Results for crystals that contain aluminium: formation energy, volume per atom and density

For 15 crystals that contain aluminium, the formation energy, volume per atom and density were calculated with PBEsol in the unnamed plane-wave code. The results are given below.

```
crystal,formation energy (eV/atom),volume per atom (Å³),density (g/cm³)
AlGa3In2Sb5As (Cm),-0.0956,29.5,5.4
Al3Ga2Sb5 (C2),-0.1190,28.9,4.8
Al5Mo (P6_322),-0.2410,15.1,4.2
Al2AgAu (P-1),-0.2611,16.7,8.9
Al2SbP (R3m),-0.2681,24.5,3.5
AlGa3SbP3 (Pmm2),-0.3341,22.1,4.2
Zr3AlIn2 (P4/mmm),-0.4165,20.4,7.2
Al5Ir (I4/mcm),-0.4430,16.5,5.5
NaZn2AlTe4 (I-42m),-0.4617,30.7,4.7
Al6Ni2CuPt (P3m1),-0.6184,14.4,6.2
TiNbAl5Cu2Rh5 (P4mm),-0.7346,13.5,8.0
Ga3AlN4 (P3m1),-0.8038,11.1,5.4
Sc2AlN3 (P4/mmm),-1.7108,10.3,4.3
YAl2BO6 (R32),-2.7155,9.4,4.4
LaAlO3 (Imma),-3.4021,10.8,6.6
```

In general, a higher formation energy goes with a larger volume per atom in this table. One exception is Al5Mo compared with NaZn2AlTe4. Its formation energy of -0.2410 eV/atom exceeds the -0.4617 eV/atom of NaZn2AlTe4, while its volume per atom of 15.1 Å³ is smaller than the 30.7 Å³ of NaZn2AlTe4. Averaged over the 4 crystals that contain antimony, the volume per atom is 26.2 Å³. For the rest of the table the mean is 15.4 Å³.